### Longitudinal speed of sound, Poisson's ratio and mean nearest-neighbour distance for a set of crystals that contain hafnium

Calculated values of longitudinal speed of sound, Poisson's ratio and mean nearest-neighbour distance are reported here for 11 crystals that contain hafnium. All calculations used MACE-MPA-0 as implemented in MACE.

```json
[
  {"crystal": "RbHf2GaO6 (P4/mmm)", "longitudinal speed of sound (km/s)": 5.9, "Poisson's ratio": 0.270, "mean nearest-neighbour distance (Å)": 2.0833},
  {"crystal": "ZrHf2TaN4 (P3m1)", "longitudinal speed of sound (km/s)": 6.3, "Poisson's ratio": 0.271, "mean nearest-neighbour distance (Å)": 2.2438},
  {"crystal": "HfGe2SnO6 (P4/m)", "longitudinal speed of sound (km/s)": 6.0, "Poisson's ratio": 0.304, "mean nearest-neighbour distance (Å)": 2.1365},
  {"crystal": "HfTiCrN3 (I4mm)", "longitudinal speed of sound (km/s)": 6.4, "Poisson's ratio": 0.308, "mean nearest-neighbour distance (Å)": 2.0505},
  {"crystal": "HfFeNi (Imma)", "longitudinal speed of sound (km/s)": 4.7, "Poisson's ratio": 0.314, "mean nearest-neighbour distance (Å)": 2.5817},
  {"crystal": "SrCaHf2O6 (Pmm2)", "longitudinal speed of sound (km/s)": 5.6, "Poisson's ratio": 0.317, "mean nearest-neighbour distance (Å)": 2.1330},
  {"crystal": "Hf2TiTaN4 (P2/m)", "longitudinal speed of sound (km/s)": 6.0, "Poisson's ratio": 0.321, "mean nearest-neighbour distance (Å)": 2.2035},
  {"crystal": "HfTaPb2O6 (Fm-3m)", "longitudinal speed of sound (km/s)": 4.8, "Poisson's ratio": 0.330, "mean nearest-neighbour distance (Å)": 2.2132},
  {"crystal": "Hf2TiNiSi4 (Pm)", "longitudinal speed of sound (km/s)": 5.3, "Poisson's ratio": 0.333, "mean nearest-neighbour distance (Å)": 2.4660},
  {"crystal": "HfCdFe2Re2 (Pm)", "longitudinal speed of sound (km/s)": 4.3, "Poisson's ratio": 0.335, "mean nearest-neighbour distance (Å)": 2.6531},
  {"crystal": "HfV2O6 (P-3m1)", "longitudinal speed of sound (km/s)": 7.0, "Poisson's ratio": 0.356, "mean nearest-neighbour distance (Å)": 2.0379}
]
```

Crystals with a larger mean nearest-neighbour distance tend to have a lower longitudinal speed of sound. The tendency does not hold for ZrHf2TaN4 compared with SrCaHf2O6. With mean nearest-neighbour distance values of 2.2438 Å and 2.1330 Å, their longitudinal speeds of sound are 6.3 km/s and 5.6 km/s, so the longitudinal speed of sound of ZrHf2TaN4 is higher. The mean nearest-neighbour distance ranges from 2.0379 Å for HfV2O6 to 2.6531 Å for HfCdFe2Re2.